The 16 crystals that contain oxygen in the table are listed with their minimum direct gaps. These were obtained from calculations with PBE in FLEUR MaX-R8.1. The structures used here are those relaxed with PBEsol. The mean atomic mass is not a calculated result. It follows from the formula.

| crystal | structure | mean atomic mass (u) | minimum direct gap (eV) |
|---|---|---|---|
| HfO2 | I4_1/amd | 70.16 | 4.7 |
| RhAgO2 | R-3m | 60.69 | 0.7 |
| HfSnO4 | I4_1/amd | 60.20 | 2.6 |
| In2O3 | Pnma | 55.53 | 0.4 |
| Zr2N2O | I4/mmm | 45.29 | 1.9 |
| CaTi2PbO6 | I-42m | 43.90 | 1.9 |
| SiSn3O8 | Immm | 42.68 | 1.5 |
| NaInO2 | R-3m | 42.45 | 2.2 |
| ScInO3 | R-3c | 41.55 | 2.0 |
| ZrO2 | Pca2_1 | 41.07 | 4.0 |
| Ga2O3 | P-3m1 | 37.49 | 2.5 |
| Li5BiO | F-43m | 37.10 | 0.2 |
| ZrHfSi2Ge4O16 | C2/m | 36.35 | 1.8 |
| ZrTiO4 | Cmmm | 33.85 | 2.3 |
| TiGeO3 | R-3 | 33.70 | 1.5 |
| TiGe3O8 | Immm | 32.81 | 1.7 |

- The largest minimum direct gap belongs to HfO2 (4.7 eV), the smallest minimum direct gap to Li5BiO (0.2 eV).
- The minimum direct gap does not follow the mean atomic mass in any evident way in this table.
- For the 3 crystals that contain hafnium, the minimum direct gap averages 3.0 eV, compared with 1.8 eV for all others.